### Maximum atomic spin moment and density of states near the Fermi level for a set of point defects in crystals that contain oxygen

Each row of the table is one of 7 point defects in crystals that contain oxygen, and the columns give its maximum atomic spin moment and density of states near the Fermi level. The numbers were calculated in SIESTA 5.4.2 with LDA. The structures used here are not relaxed with the same method. They were relaxed earlier with PBE.

```
crystal	crystal structure	defect	max. spin moment of an atom (μB)	DOS within 0.4 eV of the Fermi level (states/eV per atom)
Sr2MgReO6	Fm-3m	S-doped, cell of 40 atoms	0.00	0.4
Ti3WO8	Cmmm	Bi-doped, cell of 24 atoms	0.30	0.4
TiVO4	Pc	O interstitial, cell of 37 atoms	0.99	0.4
MoO2	P4_2/mnm	Mo vacancy, cell of 23 atoms	1.23	0.6
SrFeO2	P4/mmm	6.25% P	2.89	0.6
LiTi2O4	spinel	Fe-doped, cell of 28 atoms	3.32	0.5
Fe4O3F5	Amm2	O vacancy (site 2 of 3), cell of 23 atoms	3.65	0.6
```

The O vacancy in Fe4O3F5 has the largest maximum atomic spin moment in the table, at 3.65 μB. The smallest maximum atomic spin moment belongs to S-doped Sr2MgReO6, at 0.00 μB. Across the table, a higher density of states near the Fermi level tends to go with a larger maximum atomic spin moment. The Mo vacancy in MoO2 and Fe-doped LiTi2O4 are an example where the tendency fails: the density of states near the Fermi level of the Mo vacancy in MoO2 is higher (0.6 states/eV per atom against 0.5 states/eV per atom), and still its maximum atomic spin moment, 1.23 μB, is smaller than the 3.32 μB found for Fe-doped LiTi2O4.